## Calculated density and lattice parameter a for crystals with the half-Heusler structure

This report covers 11 crystals with the half-Heusler structure. Their density and lattice parameter a were obtained from optB86b-vdW calculations carried out with VASP. Unlike the other columns, the mean atomic mass needs no calculation. It follows from the formula.

<table>
<tr><th>crystal</th><th>density (g/cm³)</th><th>mean atomic mass (u)</th><th>a (Å)</th></tr>
<tr><td>YHF</td><td>4.641</td><td>36.3</td><td>5.38</td></tr>
<tr><td>AlGaCu</td><td>5.591</td><td>53.4</td><td>5.75</td></tr>
<tr><td>AlGaCo</td><td>5.827</td><td>51.9</td><td>5.62</td></tr>
<tr><td>MgMnBi</td><td>6.883</td><td>96.1</td><td>6.53</td></tr>
<tr><td>MnCuSb</td><td>7.269</td><td>80.1</td><td>6.03</td></tr>
<tr><td>MgCuBi</td><td>7.590</td><td>98.9</td><td>6.38</td></tr>
<tr><td>MnPdSb</td><td>8.012</td><td>94.4</td><td>6.17</td></tr>
<tr><td>MgNiBi</td><td>8.051</td><td>97.3</td><td>6.22</td></tr>
<tr><td>AlGaAu</td><td>8.765</td><td>97.9</td><td>6.06</td></tr>
<tr><td>HfNiSi</td><td>9.243</td><td>88.4</td><td>5.76</td></tr>
<tr><td>MnPtSb</td><td>10.418</td><td>123.9</td><td>6.19</td></tr>
</table>

Sorted from the largest lattice parameter a to the smallest lattice parameter a, the list starts with MgMnBi at 6.53 Å and ends with YHF at 5.38 Å. A larger lattice parameter a is usually found in the crystals with a higher mean atomic mass, although not in every case. The tendency does not hold for MnPtSb and MgMnBi. The mean atomic mass of MnPtSb is higher, 123.9 u compared with 96.1 u, but its lattice parameter a, 6.19 Å, is smaller than that of MgMnBi, 6.53 Å.